### Computed values of densities of states near the Fermi level in crystals of three elements

FLEUR MaX-R8.1 was used with PBEsol to calculate densities of states near the Fermi level. The calculations cover 10 crystals of three elements. The table below gives the results. The structures used here come from a prior relaxation with PBE. Mean atomic masses are taken from the chemical formulas. They are not outputs of the calculations.

| crystal | DOS within 0.2 eV of the Fermi level (states/eV per atom) | mean atomic mass (u) |
|---|---|---|
| Zr2NbO6 (P-3m1) | 0.66 | 41.3 |
| Pb2PF (R-3m) | 0.04 | 116.1 |
| FeNi3B2 (Fmm2) | 0.81 | 42.3 |
| Pd2GeBi (Cm) | 0.35 | 123.6 |
| VMoC2 (P4/mmm) | 0.57 | 42.7 |
| ZrIr3B2 (P6/mmm) | 0.38 | 114.9 |
| TiNbCu2 (Pmm2) | 0.73 | 67.0 |
| HfTiSi2 (P2_1/m) | 0.28 | 70.6 |
| TaW2N3 (P-6m2) | 0.46 | 98.4 |
| AuRhGe2 (Pmn2_1) | 0.31 | 111.3 |

Of all crystals in the table, FeNi3B2 has the highest density of states near the Fermi level, with 0.81 states/eV per atom. Pb2PF has the lowest, with 0.04 states/eV per atom. The data show an inverse tendency. A higher mean atomic mass generally comes with a lower density of states near the Fermi level. The tendency does not hold for every pair. For ZrIr3B2, the mean atomic mass is higher than for HfTiSi2 (114.9 u and 70.6 u), but the density of states near the Fermi level is higher (0.38 states/eV per atom and 0.28 states/eV per atom). The mean atomic mass is almost equal for Pb2PF (116.1 u) and ZrIr3B2 (114.9 u). The density of states near the Fermi level, however, is 0.04 states/eV per atom for the first and 0.38 states/eV per atom for the second.